## Calculated minimum direct gap and volume per atom for crystals that contain aluminium

This table holds calculated values of minimum direct gap and volume per atom for 9 crystals that contain aluminium. The calculations used vdW-DF and were run in SIESTA.

```json
[
  {"crystal": "AlBN2", "structure": "P-3m1", "minimum direct gap (eV)": 2.08, "volume per atom (Å³)": 12.9},
  {"crystal": "AlBN2", "structure": "Cmm2", "minimum direct gap (eV)": 2.69, "volume per atom (Å³)": 12.4},
  {"crystal": "Al4C3", "structure": "R-3m", "minimum direct gap (eV)": 2.22, "volume per atom (Å³)": 12.0},
  {"crystal": "LaAlO3", "structure": "I4/mcm", "minimum direct gap (eV)": 3.75, "volume per atom (Å³)": 11.5},
  {"crystal": "LaAlO3", "structure": "cubic perovskite", "minimum direct gap (eV)": 3.79, "volume per atom (Å³)": 11.4},
  {"crystal": "Al2O3", "structure": "C2/m", "minimum direct gap (eV)": 4.86, "volume per atom (Å³)": 9.9},
  {"crystal": "MgAl2O4", "structure": "Imma", "minimum direct gap (eV)": 4.57, "volume per atom (Å³)": 9.8},
  {"crystal": "AlBN2", "structure": "P3m1", "minimum direct gap (eV)": 5.10, "volume per atom (Å³)": 8.5},
  {"crystal": "AlB3N4", "structure": "P-43m", "minimum direct gap (eV)": 4.00, "volume per atom (Å³)": 7.2}
]
```

Of all entries, AlBN2 (P-3m1) has the largest volume per atom, 12.9 Å³, and AlB3N4 the smallest, 7.2 Å³. Crystals with a larger minimum direct gap mostly have a smaller volume per atom. Al2O3 and AlB3N4 go against this tendency. Al2O3 has the larger minimum direct gap (4.86 eV against 4.00 eV), yet its volume per atom, 9.9 Å³, is larger than that of AlB3N4, 7.2 Å³.